## Calculated change in volume per atom, distance to the site's neighbours and density of states near the Fermi level of point defects in crystals that contain nitrogen

Calculations were carried out with Quantum ESPRESSO at the PBEsol level for 11 point defects in crystals that contain nitrogen. The change in volume per atom, distance to the site's neighbours and density of states near the Fermi level obtained are listed below.

```
crystal,crystal structure,defect,change in volume (%),mean distance to neighbours (Å),DOS within 0.4 eV of the Fermi level (states/eV per atom)
HfTi2N3,P-3m1,16.7% Se,11.18,2.6851,0.4
Nb3RuN4,P3m1,"16.7% Sn, −0.75% biaxial strain in the (0001) plane",7.84,2.9061,0.5
TaNb2N3,P-6m2,"Se-doped, cell of 24 atoms",5.18,2.3817,0.1
ZrHf2TiN4,Pmmm,"Cl-doped, cell of 32 atoms",3.23,2.4666,0.3
Ga6PN5,P3m1,20% O,2.91,2.0366,0.1
Zr4CN3,Pm-3m,6.25% Pb,2.31,2.4176,0.3
Zr8N5,P-4m2,12.5% Sn,2.05,2.4103,0.5
ZrHfN2,P4/mmm,"B-doped, cell of 32 atoms",1.19,2.2779,0.3
Ti3CN2,P-3m1,16.7% Mo,0.74,2.1611,0.4
ScZr2CN2,P3m1,25% Nb,-2.52,2.2339,0.2
AlGaPN,Pmm2,25% O,-4.63,2.2157,0.1
```

The extremes of the change in volume per atom are given by HfTi2N3 with 16.7% Se with 11.18 % at the upper end and by AlGaPN with 25% O with -4.63 % at the lower end. A tendency is observed for the distance to the site's neighbours to be larger where the change in volume per atom is larger.

Not every pair fits. For Ga6PN5 with 20% O the change in volume per atom is 2.91 % and the distance to the site's neighbours is 2.0366 Å. For B-doped ZrHfN2 they are 1.19 % and 2.2779 Å. The distance to the site's neighbours of Ga6PN5 with 20% O is smaller, although its change in volume per atom is larger. For Se-doped TaNb2N3 relative to Zr4CN3 with 6.25% Pb, too, the tendency is not observed. With 5.18 % against 2.31 %, the change in volume per atom of Se-doped TaNb2N3 is larger, whereas its distance to the site's neighbours of 2.3817 Å is smaller than the value of 2.4176 Å found for Zr4CN3 with 6.25% Pb.